**Elastic constant C33, mean nearest-neighbour distance, elastic constant C13 and elastic constant C11 of crystals of space group P3m1**

This table lists the elastic constant C33, mean nearest-neighbour distance, elastic constant C13 and elastic constant C11 of 8 crystals of space group P3m1. The values were calculated with MACE-MPA-0 in MACE.

| crystal | C33 (GPa) | mean nearest-neighbour distance (Å) | C13 (GPa) | C11 (GPa) |
|---|---|---|---|---|
| Zn5HgTeS5 | 115.28 | 2.41 | 40.86 | 84.55 |
| AlIn3As3N | 119.22 | 2.42 | 41.91 | 104.69 |
| Be2Cd4Se3S3 | 121.37 | 2.40 | 37.90 | 70.55 |
| Zn2HgO3 | 203.40 | 2.04 | 76.39 | 145.08 |
| GaCuPtAs | 204.49 | 2.56 | 67.48 | 107.06 |
| GaBP2 | 248.70 | 2.08 | 62.04 | 131.96 |
| HfRuN | 293.12 | 2.16 | 112.03 | 191.99 |
| Co5Ru3 | 413.42 | 2.50 | 110.61 | 396.89 |

In this table, the elastic constant C11 and the mean nearest-neighbour distance are not clearly related. GaCuPtAs has a mean nearest-neighbour distance of 2.56 Å. This is the largest mean nearest-neighbour distance in the table. Zn2HgO3 has the smallest mean nearest-neighbour distance, at 2.04 Å.